The table lists maximum instantaneous d-shell moment, quasiparticle mass enhancement and maximum lasting d-shell moment for 11 crystals of space group R32, calculated with PBEsol+DMFT in w2dynamics 1.1.5 on the bands of Quantum ESPRESSO 7.5. All calculations used structures relaxed earlier with r2SCAN. DMFT describes the paramagnet at 600 K.

```
crystal,max. instantaneous moment of a d shell (μB),mass enhancement,max. lasting moment of a d shell (μB)
TiAl5,1.70,1.205,0.4
Ba6Ni5S15,1.08,1.196,0.3
VMo2N3,1.71,1.183,0.2
VW2N3,1.73,1.176,0.2
Al2Ru3Mo3,1.76,1.147,0.1
Nb3Al2Mo3,1.77,1.119,0.1
TaMo2N3,1.68,1.108,0.1
InPd5,0.69,1.090,0.0
Pd3Se2,0.83,1.084,0.0
Mo3PC2,1.72,1.079,0.1
Al5Mo,1.72,1.046,0.1
```

Crystals with a larger maximum lasting d-shell moment mostly have a larger quasiparticle mass enhancement. Compared with InPd5, Al5Mo has the larger maximum lasting d-shell moment (0.1 μB against 0.0 μB), yet its quasiparticle mass enhancement of 1.046 is smaller than the 1.090 of InPd5. The quasiparticle mass enhancement ranges from 1.046 for Al5Mo to 1.205 for TiAl5.